# Computed values of band gap and formation energy for crystals of space group P2 that contain aluminium

The table below lists the band gap and formation energy of 9 crystals of space group P2 that contain aluminium, as I calculated them with PBE in GPAW. No calculation was needed for the mean atomic mass, since the formula fixes it.

| crystal | band gap (eV) | formation energy (eV/atom) | mean atomic mass (u) |
|---|---|---|---|
| YSc2AlN4 | 0.69 | -1.5213 | 32.73 |
| TaNbAl2O8 | 3.25 | -2.8339 | 37.98 |
| TiNbAl4 | 0.00 | -0.1480 | 41.45 |
| YTaNbAlO8 | 3.38 | -2.9690 | 43.14 |
| BaCaAl7Ga | 0.00 | -0.2270 | 43.60 |
| Y2Sc2AlIn3N8 | 1.12 | -0.8225 | 46.95 |
| AlGaCdS4 | 2.39 | -0.8390 | 48.19 |
| NbAl4Mo | 0.00 | -0.1497 | 49.46 |
| TaNbAl4 | 0.00 | -0.1007 | 63.63 |

I find that a higher formation energy usually goes with a smaller band gap here. The tendency does not hold for Y2Sc2AlIn3N8 and YSc2AlN4. The formation energy of Y2Sc2AlIn3N8 is higher (-0.8225 eV/atom against -1.5213 eV/atom), but its band gap (1.12 eV) is larger than that of YSc2AlN4 (0.69 eV). The 3 crystals that contain tantalum have a mean band gap of 2.21 eV, the others one of 0.70 eV. As usual for PBE, the calculated band gaps are likely smaller than measured ones.